### Table of degree of spin polarisation near the Fermi level, density of states near the Fermi level and net spin moment per atom for crystals that contain manganese

The table lists the degree of spin polarisation near the Fermi level, density of states near the Fermi level and net spin moment per atom of 7 crystals that contain manganese, calculated with LAK in VASP.

| crystal | degree of spin polarisation (%) | DOS within 0.2 eV of the Fermi level (states/eV per atom) | net moment per atom (μB) |
|---|---|---|---|
| NbMn2Al (Heusler) | 2.4 | 0.58 | 1.392 |
| Mn3Si (Cu3Au type) | 54.9 | 1.01 | 2.725 |
| MnNi2Pt (C2/m) | 58.3 | 0.69 | 1.437 |
| Mn3GaN (Pm-3m) | 63.3 | 0.38 | 2.258 |
| Mn3Pt (Cu3Au type) | 68.2 | 0.70 | 3.111 |
| MnCo2Si (Heusler) | 75.6 | 0.30 | 1.252 |
| LaMnO3 (cubic perovskite) | 100.0 | 0.10 | 0.800 |

A larger net spin moment per atom mostly goes with a higher density of states near the Fermi level in these crystals. A deviation: Mn3GaN has net spin moment per atom 2.258 μB and density of states near the Fermi level 0.38 states/eV per atom, while NbMn2Al has net spin moment per atom 1.392 μB and density of states near the Fermi level 0.58 states/eV per atom. Although the net spin moment per atom of Mn3GaN is larger, its density of states near the Fermi level is lower. Mn3Si has the highest density of states near the Fermi level in the table, 1.01 states/eV per atom. The lowest is that of LaMnO3, 0.10 states/eV per atom.